## Calculated minimum optical phonon frequency, bulk modulus and elastic constant C33 for crystals of three elements

The table below lists the minimum optical phonon frequency, bulk modulus and elastic constant C33 of 17 crystals of three elements, all calculated with PET-OMat-S in UPET 0.3.1.

```json
[
  {"crystal": "Ru3WSi2 (P4/mmm)", "min. optical phonon at Γ (cm⁻¹)": 76.7, "bulk modulus (GPa)": 264.61, "C33 (GPa)": 421},
  {"crystal": "Ta3Nb4Ru7 (P4mm)", "min. optical phonon at Γ (cm⁻¹)": 28.3, "bulk modulus (GPa)": 219.68, "C33 (GPa)": 298},
  {"crystal": "Co6MoSi6 (P6/mmm)", "min. optical phonon at Γ (cm⁻¹)": -73.8, "bulk modulus (GPa)": 213.83, "C33 (GPa)": 496},
  {"crystal": "Sc7InN8 (R-3m)", "min. optical phonon at Γ (cm⁻¹)": 72.6, "bulk modulus (GPa)": 192.40, "C33 (GPa)": 391},
  {"crystal": "PdPtSi (half-Heusler)", "min. optical phonon at Γ (cm⁻¹)": 169.7, "bulk modulus (GPa)": 172.58, "C33 (GPa)": 209},
  {"crystal": "TiSiC2 (R3m)", "min. optical phonon at Γ (cm⁻¹)": 152.7, "bulk modulus (GPa)": 171.97, "C33 (GPa)": 348},
  {"crystal": "Zn2AlPt3 (P4/mmm)", "min. optical phonon at Γ (cm⁻¹)": 50.3, "bulk modulus (GPa)": 171.47, "C33 (GPa)": 218},
  {"crystal": "FeCo2Pd4 (R-3m)", "min. optical phonon at Γ (cm⁻¹)": 47.2, "bulk modulus (GPa)": 162.38, "C33 (GPa)": 302},
  {"crystal": "Co2AgRh (P3m1)", "min. optical phonon at Γ (cm⁻¹)": 59.9, "bulk modulus (GPa)": 159.65, "C33 (GPa)": 263},
  {"crystal": "HfZnO3 (R-3)", "min. optical phonon at Γ (cm⁻¹)": 99.2, "bulk modulus (GPa)": 152.67, "C33 (GPa)": 206},
  {"crystal": "Mn3Ir3Sn2 (P4mm)", "min. optical phonon at Γ (cm⁻¹)": 67.3, "bulk modulus (GPa)": 124.28, "C33 (GPa)": 192},
  {"crystal": "ThAl8Pd4 (I4/mmm)", "min. optical phonon at Γ (cm⁻¹)": 43.3, "bulk modulus (GPa)": 121.40, "C33 (GPa)": 212},
  {"crystal": "BaAl3Cu (I4mm)", "min. optical phonon at Γ (cm⁻¹)": 95.6, "bulk modulus (GPa)": 52.29, "C33 (GPa)": 71},
  {"crystal": "In2CuSn (P4/mmm)", "min. optical phonon at Γ (cm⁻¹)": -31.4, "bulk modulus (GPa)": 50.39, "C33 (GPa)": 66},
  {"crystal": "Sn3TeSe2 (P-3m1)", "min. optical phonon at Γ (cm⁻¹)": -35.3, "bulk modulus (GPa)": 44.21, "C33 (GPa)": 61},
  {"crystal": "Li5InP (P4/mmm)", "min. optical phonon at Γ (cm⁻¹)": 91.8, "bulk modulus (GPa)": 25.42, "C33 (GPa)": 27},
  {"crystal": "Mn3HgTe4 (P-3m1)", "min. optical phonon at Γ (cm⁻¹)": 15.1, "bulk modulus (GPa)": 14.07, "C33 (GPa)": 14}
]
```

The bulk modulus does not follow the minimum optical phonon frequency in any evident way here. Negative values among the phonon frequencies in the table represent imaginary frequencies. Their presence means that this form of the structure is not stable.